### Poisson's ratio, longitudinal speed of sound and volume per atom for a set of crystals that contain lithium

Calculations with MACE-MPA-0, carried out in MACE, give the Poisson's ratio, longitudinal speed of sound and volume per atom of the 11 crystals that contain lithium listed below. As for the mean atomic mass, it follows from the formula rather than from the calculations.

| crystal | Poisson's ratio | longitudinal speed of sound (km/s) | volume per atom (Å³) | mean atomic mass (u) |
|---|---|---|---|---|
| LiAlO2 (P4_12_12) | 0.25 | 8.068 | 10.93 | 16 |
| BaLi2MgAsPO8 (P3) | 0.25 | 6.116 | 12.03 | 29 |
| LiZnP (half-Heusler) | 0.24 | 5.995 | 15.88 | 34 |
| LiTa2AgO6 (R32) | 0.28 | 5.738 | 11.80 | 57 |
| LiMg2Hg (Heusler) | 0.30 | 3.420 | 19.45 | 64 |
| Na3LiI4 (P-43m) | 0.41 | 2.404 | 42.76 | 73 |
| LiHgO (P4/mmm) | 0.31 | 3.489 | 13.70 | 75 |
| BaLiAgGeSe4 (I-4) | 0.30 | 3.253 | 26.76 | 80 |
| LiPb (CsCl type) | 0.29 | 2.528 | 22.85 | 107 |
| BaLiBi (P-6m2) | 0.27 | 2.704 | 34.61 | 118 |
| LiTbPb (half-Heusler) | 0.22 | 3.296 | 24.62 | 124 |

On the whole, a higher longitudinal speed of sound goes with a smaller volume per atom in this table. Against this trend, BaLiAgGeSe4 has a higher longitudinal speed of sound than LiPb (3.253 km/s and 2.528 km/s), but a volume per atom that is larger, 26.76 Å³ as opposed to 22.85 Å³. At one end of the range lies LiAlO2, with a longitudinal speed of sound of 8.068 km/s. At the other lies Na3LiI4, with 2.404 km/s.